## A table of shear modulus and bulk modulus for elemental crystals

This table gathers 12 elemental crystals and gives the shear modulus and bulk modulus of each, as LAK predicts them in VASP.

| crystal | structure | shear modulus (GPa) | bulk modulus (GPa) |
|---|---|---|---|
| Ni | fcc | 107.55 | 203.28 |
| Mo | bcc | 114.67 | 243.91 |
| Cr | bcc | 132.76 | 261.56 |
| Co | fcc | 94.59 | 183.99 |
| Au | fcc | 11.93 | 100.60 |
| Ir | fcc | 216.41 | 323.13 |
| Ta | bcc | 62.97 | 195.10 |
| Sn | diamond | 23.71 | 35.55 |
| Si | diamond | 75.06 | 97.38 |
| Ru | fcc | 164.60 | 279.37 |
| Na | bcc | 8.56 | 15.70 |
| Rh | fcc | 134.75 | 222.33 |

Where the bulk modulus is higher, the shear modulus tends to be higher too. Compare Mo with Rh. The bulk modulus is higher for Mo, 243.91 GPa against 222.33 GPa, and still the shear modulus of Mo is lower: 114.67 GPa against 134.75 GPa. The highest shear modulus belongs to Ir (216.41 GPa) and the lowest to Na (8.56 GPa).